Crystals of four elements compared by elastic constant C11, volume per atom and Debye temperature

The table lists the elastic constant C11, volume per atom and Debye temperature of 13 crystals of four elements, calculated with MACE-MPA-0 in MACE.

```
crystal              C11 (GPa)  volume per atom (Å³)  elastic Debye temperature (K)
MgZnAl4O8 (F-43m)        275.6                  9.73                          775.5
TaCr4CN4 (P3m1)          398.5                  8.77                          600.1
Al8C4S3O (R3m)           219.1                 15.10                          585.8
TiMoSiC (P6_3mc)         331.4                 12.77                          566.1
BaSr2Nb3O9 (P4/mmm)      319.4                 13.81                          490.3
KSn2BiO6 (Fm-3m)         290.8                 13.48                          473.2
Fe2CoNi4Pd (P4/mmm)      329.1                 11.85                          462.8
TaNbAg2O6 (P4/m)         237.2                 12.68                          456.4
ScRuBi2O6 (P4/mmm)       238.4                 13.15                          364.9
ZnBeSi2As4 (I-42m)       108.5                 20.78                          354.9
MnAlCdCu (P4mm)          144.8                 14.97                          332.6
KLi2PS4 (I-42m)           55.4                 21.88                          328.1
CuHgTeS (P-4m2)           65.0                 26.08                          124.3
```

When we move to crystals whose elastic constant C11 is higher, the volume per atom mostly becomes smaller. BaSr2Nb3O9 runs against this tendency: its elastic constant C11 is higher than that of TaNbAg2O6 (319.4 GPa against 237.2 GPa), yet its volume per atom is larger (13.81 Å³ against 12.68 Å³).

Another exception comes from TiMoSiC and MgZnAl4O8. The elastic constant C11 of TiMoSiC is higher (331.4 GPa versus 275.6 GPa), yet TiMoSiC has a larger volume per atom than MgZnAl4O8, with 12.77 Å³ compared with 9.73 Å³. Of all entries, TaCr4CN4 has the highest elastic constant C11, at 398.5 GPa, and KLi2PS4 the lowest elastic constant C11, at 55.4 GPa. The mean elastic constant C11 is 113.2 GPa among the 3 crystals that contain sulfur, compared with 267.4 GPa among the others.